This table gives the mean nearest-neighbour distance and density of states near the Fermi level of 12 films that contain nickel as calculated with r2SCAN in the unnamed plane-wave code.

| crystal | crystal structure | film | mean nearest-neighbour distance (Å) | DOS within 0.2 eV of the Fermi level (states/eV per atom) |
|---|---|---|---|---|
| La2InNi2(100) | P4/mbm | 15.0 Å | 2.6958 | 0.74 |
| HfNi3(0001) | R-3m | 12.7 Å | 2.5266 | 0.41 |
| NiSb2(010) | Pnnm | 9.4 Å | 2.4975 | 0.50 |
| Al3NiRu(110) | I4mm | 8.6 Å | 2.4605 | 0.40 |
| Ti2NiIrGe2(100) | Pmn2_1 | 5.8 Å | 2.4514 | 0.57 |
| AlNi(110) | – | 12 Å, Al at the surface | 2.4472 | 0.46 |
| VNi3(100) | I4/mmm | 5.3 Å | 2.4127 | 1.36 |
| NiSi2(100) | I4/mcm | 8.2 Å | 2.3195 | 0.38 |
| NiIrSi2(010) | Pmc2_1 | 11.9 Å | 2.3072 | 0.31 |
| NiGe(110) | Pnma | 8.7 Å | 2.2856 | 0.38 |
| Ba3Ni3Cl4F14(11-20) | – | 11 Å, Cl at the surface | 2.0208 | 0.20 |
| FeNiB2(010) | – | 9 Å, Fe at the surface | 1.9174 | 0.37 |

As a rule, where the density of states near the Fermi level is higher, the mean nearest-neighbour distance is larger too. VNi3(100) and HfNi3(0001) go against this tendency: VNi3(100) has the higher density of states near the Fermi level (1.36 states/eV per atom against 0.41 states/eV per atom), yet its mean nearest-neighbour distance is smaller, 2.4127 Å against 2.5266 Å. No crystal here exceeds La2InNi2(100) in mean nearest-neighbour distance, which reaches 2.6958 Å, and none falls below FeNiB2(010), which comes to 1.9174 Å.